## Birefringence and lattice parameter a: crystals of space group P6_3 that contain oxygen

Here are 9 crystals of space group P6_3 that contain oxygen. The birefringence and lattice parameter a in each row come from PBE calculations run in VASP.

\begin{tabular}{lrr}
\hline
crystal & birefringence, extraordinary less ordinary index & a (Å) \\
\hline
LiAgSO4 & 0.022 & 5.055 \\
KLiSO4 & 0.001 & 5.204 \\
NaLiSO4 & 0.001 & 5.064 \\
RbLiSO4 & 0.000 & 5.327 \\
CsLiSO4 & -0.003 & 5.508 \\
RbAlGeO4 & -0.012 & 5.413 \\
KAlGeO4 & -0.014 & 5.318 \\
LiIO3 & -0.141 & 5.521 \\
AgIO3 & -0.251 & 6.008 \\
\hline
\end{tabular}

The birefringence ranges from -0.251 for AgIO3 up to 0.022 for LiAgSO4. Crystals with a higher birefringence mostly have a smaller lattice parameter a.

KAlGeO4 and CsLiSO4 are one counterexample. The birefringence of CsLiSO4 (-0.003) is higher than that of KAlGeO4 (-0.014), but the lattice parameter a of CsLiSO4 (5.508 Å) is larger than that of KAlGeO4 (5.318 Å). Averaged over the 5 crystals that contain sulfur, the birefringence is 0.004. Over the remaining ones it is -0.104.